### Table of effective hole mass, effective electron mass and minimum direct gap for crystals that contain tungsten

The table below gives the effective hole mass, effective electron mass and minimum direct gap of 7 crystals that contain tungsten, which I calculated with PBE in CP2K. I took the structures from an earlier relaxation at the rev-vdW-DF2 level. The mean atomic mass column comes from the formula alone, not from the calculations.

| crystal | hole mass (mₑ) | electron mass (mₑ) | mean atomic mass (u) | minimum direct gap (eV) |
|---|---|---|---|---|
| W4Te5Se3 (P3m1) | 1.4 | 0.50 | 134 | 0.9 |
| WTeSe (P6_3mc) | 0.9 | 0.46 | 130 | 1.3 |
| WMoTe2Se2 (P-6m2) | 0.6 | 0.71 | 115 | 0.4 |
| WMo3S8 (P-6m2) | 0.8 | 0.64 | 61 | 1.5 |
| WMoO6 (Pmc2_1) | 1.7 | 0.80 | 47 | 2.3 |
| WMoO6 (P2_1/m) | 1.7 | 0.50 | 47 | 2.0 |
| WMo3O12 (Pm) | 1.8 | 0.87 | 41 | 2.2 |

Crystals with a larger minimum direct gap mostly have a larger effective hole mass as well. WMo3S8 goes against this. Its minimum direct gap is larger than that of W4Te5Se3 (1.5 eV against 0.9 eV), yet its effective hole mass is smaller (0.8 mₑ against 1.4 mₑ). WMo3O12 has the largest effective hole mass in the table, at 1.8 mₑ, and WMoTe2Se2 the smallest, at 0.6 mₑ. Among the 3 entries that contain oxygen, the effective hole mass averages 1.7 mₑ. The remaining crystals average 0.9 mₑ.